Computed outward shift of the neighbours and gap between filled and empty levels for a set of point defects in crystals that contain silicon

Calculations with PBE in GPAW 26.7.0 provide the outward shift of the neighbours and gap between filled and empty levels of 10 point defects in crystals that contain silicon, which are set out in the table below.

```
crystal	crystal structure	defect	mean outward shift of neighbours (Å)	gap between filled and empty levels (eV)
Si5Ge3	R3m	Ge vacancy (site 3 of 3), cell of 31 atoms	-0.142	0.000
Si9Ge5	Cm	Ge vacancy (site 1 of 5), cell of 27 atoms	-0.385	0.000
Si13Ge3	R3m	Ge vacancy (site 3 of 3), cell of 31 atoms	-0.132	0.000
Si5Ge6Sn	Cm	Sn-on-Si antisite (site 4 of 5), cell of 36 atoms	0.166	0.314
Si7Ge3	Cm	Ge-on-Si antisite (site 4 of 7), cell of 30 atoms	0.044	0.645
Si5Ge2Sn	R3m	Sn-on-Si antisite (site 1 of 5), cell of 32 atoms	0.148	0.136
Si4Ge5Sn	Cm	Sn-on-Si antisite (site 4 of 4), cell of 30 atoms	0.173	0.339
SiGe	Cm	Ge-on-Si antisite (site 4 of 5), cell of 30 atoms	0.044	0.578
CoSi	P2_13	Co vacancy, cell of 31 atoms	-0.035	0.000
Si3Ge7	R3m	Ge vacancy (site 5 of 7), cell of 29 atoms	-0.366	0.000
```

There is a general tendency for the outward shift of the neighbours to increase along with the gap between filled and empty levels: a larger gap between filled and empty levels usually goes together with a larger outward shift of the neighbours. The comparison between the Ge-on-Si antisite in Si7Ge3 and the Sn-on-Si antisite in Si5Ge6Sn does not fit this picture. The gap between filled and empty levels of the Ge-on-Si antisite in Si7Ge3 is 0.645 eV, larger than the 0.314 eV of the Sn-on-Si antisite in Si5Ge6Sn, but the outward shift of the neighbours of the Ge-on-Si antisite in Si7Ge3 is smaller, at 0.044 Å compared with 0.166 Å.